# Computed density and volume per atom for crystals of two elements

The table below lists the density and volume per atom of 9 crystals of two elements, calculated with vdW-DF in VASP 6.6.1.

| crystal | structure | density (g/cm³) | volume per atom (Å³) |
|---|---|---|---|
| YSb | rock salt | 5.62 | 31.1 |
| TaN | NiAs type | 14.40 | 11.2 |
| PbSe | rock salt | 7.49 | 31.7 |
| PbTe | rock salt | 7.41 | 37.5 |
| PbS | rock salt | 6.97 | 28.5 |
| Mg3Sb2 | P-3m1 | 3.82 | 27.5 |
| Li2Se | antifluorite | 2.76 | 18.6 |
| InAs | wurtzite | 5.05 | 31.2 |
| NaI | rock salt | 3.47 | 35.9 |

For the crystals considered here, the density and the volume per atom vary largely independently of each other. Density may be expressed as the ratio of the mean atomic mass to the volume per atom. When these quantities are given in u and Å³ respectively, the factor 1.6605 converts the result to g/cm³. The volume per atom ranges from 11.2 Å³ for TaN to 37.5 Å³ for PbTe. As one element is replaced by its heavier group neighbours (PbS 28.5 Å³, PbSe 31.7 Å³, PbTe 37.5 Å³), the volume per atom grows steadily.